We collect here the volume per atom and density of 14 crystals of space group P-43m. Stillinger-Weber calculations in LAMMPS 22 Jul 2025 provide every value.

| crystal | volume per atom (Å³) | density (g/cm³) |
|---|---|---|
| Hg4Se3S | 27.35 | 8.130 |
| ZnHg3Se4 | 26.73 | 7.632 |
| CdHg3Se4 | 28.03 | 7.627 |
| ZnHg3Te4 | 32.31 | 7.565 |
| CdHg3Te4 | 33.77 | 7.527 |
| CdHg3S4 | 25.06 | 6.978 |
| ZnHg3S4 | 23.76 | 6.949 |
| Zn3HgSe4 | 23.98 | 6.168 |
| Cd4Te3S | 31.52 | 5.694 |
| Cd4Se3S | 26.95 | 5.534 |
| Zn4Te3S | 26.08 | 5.382 |
| Zn4Se3S | 22.09 | 4.985 |
| Zn4SeS3 | 20.81 | 4.355 |
| Zn3CdS4 | 21.08 | 4.302 |

Crystals with a higher density tend to have a larger volume per atom as well. One exception involves Hg4Se3S and CdHg3Te4. Although Hg4Se3S has the higher density, with 8.130 g/cm³ against 7.527 g/cm³, its volume per atom of 27.35 Å³ is smaller than that of CdHg3Te4, 33.77 Å³. The density follows from two quantities, the mean atomic mass and the volume per atom. Dividing the first, in u, by the second, in Å³, and multiplying by 1.6605 yields g/cm³. Down one group of the periodic table, with only one element changing, the volume per atom rises at each step: Zn4Se3S 22.09 Å³, Cd4Se3S 26.95 Å³, Hg4Se3S 27.35 Å³.